Computed transverse speed of sound and lattice parameter a across crystals of space group P3m1 that contain nitrogen

Calculations with PBE in VASP gave the transverse speed of sound and lattice parameter a shown here. The set covers 9 crystals of space group P3m1 that contain nitrogen.

| crystal | transverse speed of sound (km/s) | a (Å) |
|---|---|---|
| HgSiSbN | 1.875 | 3.956 |
| Ga3As2N | 2.558 | 3.808 |
| YGaN2 | 2.709 | 3.561 |
| Al2GaAs2N | 2.745 | 3.756 |
| YAlN2 | 3.173 | 3.468 |
| InBAsN | 3.274 | 3.475 |
| GaInN2 | 3.304 | 3.398 |
| Ga3InN4 | 3.692 | 3.305 |
| GaAlN2 | 4.923 | 3.172 |

The transverse speed of sound spans from 1.875 km/s for HgSiSbN to 4.923 km/s for GaAlN2. A larger lattice parameter a usually goes with a lower transverse speed of sound in this table. Al2GaAs2N goes against this. Its lattice parameter a is larger than that of YGaN2 (3.756 Å against 3.561 Å). Yet its transverse speed of sound is higher (2.745 km/s against 2.709 km/s).